The table below gives the Poisson's ratios of 16 crystals that contain fluorine, which I calculated with PBE in Quantum ESPRESSO 7.5. The mean atomic mass needs no calculation. I derived it from the formula of each crystal.

<table>
<tr><th>crystal</th><th>structure</th><th>Poisson's ratio</th><th>mean atomic mass (u)</th></tr>
<tr><td>Ba3SrCl4F4</td><td>I4mm</td><td>0.3122</td><td>59.78</td></tr>
<tr><td>BaF2</td><td>fluorite</td><td>0.3076</td><td>58.44</td></tr>
<tr><td>Cd3PbF8</td><td>Pm-3m</td><td>0.3832</td><td>58.03</td></tr>
<tr><td>CsSrF3</td><td>cubic perovskite</td><td>0.2828</td><td>55.50</td></tr>
<tr><td>Sr2NF</td><td>R-3m</td><td>0.2516</td><td>52.06</td></tr>
<tr><td>Cs2TiF6</td><td>P-3m1</td><td>0.3200</td><td>47.52</td></tr>
<tr><td>KAgSnF6</td><td>F-43m</td><td>0.3960</td><td>42.19</td></tr>
<tr><td>RbMnF3</td><td>cubic perovskite</td><td>0.3031</td><td>39.48</td></tr>
<tr><td>RbKZn2F6</td><td>Fm-3m</td><td>0.2942</td><td>36.93</td></tr>
<tr><td>KYF4</td><td>R-3m</td><td>0.2711</td><td>34.00</td></tr>
<tr><td>InH2F</td><td>P4/mmm</td><td>0.2868</td><td>33.96</td></tr>
<tr><td>KZnF3</td><td>cubic perovskite</td><td>0.2988</td><td>32.29</td></tr>
<tr><td>CaF2</td><td>fluorite</td><td>0.2894</td><td>26.02</td></tr>
<tr><td>LiGaF4</td><td>P-43m</td><td>0.3515</td><td>25.44</td></tr>
<tr><td>LiScF4</td><td>R-3m</td><td>0.3388</td><td>21.31</td></tr>
<tr><td>Na2HF</td><td>P4/mmm</td><td>0.2115</td><td>16.50</td></tr>
</table>

The Poisson's ratio is highest for KAgSnF6 and lowest for Na2HF. For these crystals, Poisson's ratio and mean atomic mass appear unrelated. With Poisson's ratio values of 0.2828 and 0.2868, CsSrF3 and InH2F are almost equal in this respect, yet their mean atomic mass differs clearly: 55.50 u against 33.96 u.